Calculations with PET-OMAD-S in UPET 0.3.1 supplied the mean nearest-neighbour distance and surface energy shown here for 13 films with (11-20) faces.

| crystal | crystal structure | film | mean nearest-neighbour distance (Å) | surface energy (J/m²) |
|---|---|---|---|---|
| Ta2Nb2C3(11-20) | R3m | 4.7 Å | 2.078 | 3.35 |
| WMoN2(11-20) | P-6m2 | 5.7 Å | 2.071 | 1.97 |
| AlBN2(11-20) | R3m | 8.6 Å | 1.595 | 1.26 |
| Al2GaInP4(11-20) | R3m | 7.9 Å | 2.358 | 0.85 |
| AlInP2(11-20) | R3m | 9.9 Å | 2.410 | 0.79 |
| CdGeN2(11-20) | P3m1 | 6.6 Å | 1.897 | 0.70 |
| AlInAs2(11-20) | R3m | 10.4 Å | 2.510 | 0.60 |
| ScTlS2(11-20) | P6_3/mmc | 7.6 Å | 2.587 | 0.59 |
| Mg2Zn2SeS3(11-20) | P3m1 | 5.9 Å | 2.331 | 0.52 |
| AlIn2Sb3(11-20) | P3m1 | 4.5 Å | 2.710 | 0.42 |
| In2SbN(11-20) | R3m | 5.8 Å | 2.305 | 0.35 |
| MgCdTe2(11-20) | R3m | 11.4 Å | 2.759 | 0.30 |
| Cd2TeS(11-20) | P3m1 | 6.5 Å | 2.551 | 0.25 |

Across the table, mean nearest-neighbour distance mostly falls as surface energy increases, so a higher surface energy tends to mean a smaller mean nearest-neighbour distance. AlInAs2(11-20) and In2SbN(11-20) run against this tendency: AlInAs2(11-20) has the higher surface energy of the two (0.60 J/m² against 0.35 J/m²), yet its mean nearest-neighbour distance is larger (2.510 Å against 2.305 Å).

Also against the trend: Ta2Nb2C3(11-20) has a higher surface energy than AlBN2(11-20) (3.35 J/m² vs. 1.26 J/m²) but a larger mean nearest-neighbour distance (2.078 Å vs. 1.595 Å). Values of mean nearest-neighbour distance range from 1.595 Å for AlBN2(11-20) up to 2.759 Å for MgCdTe2(11-20).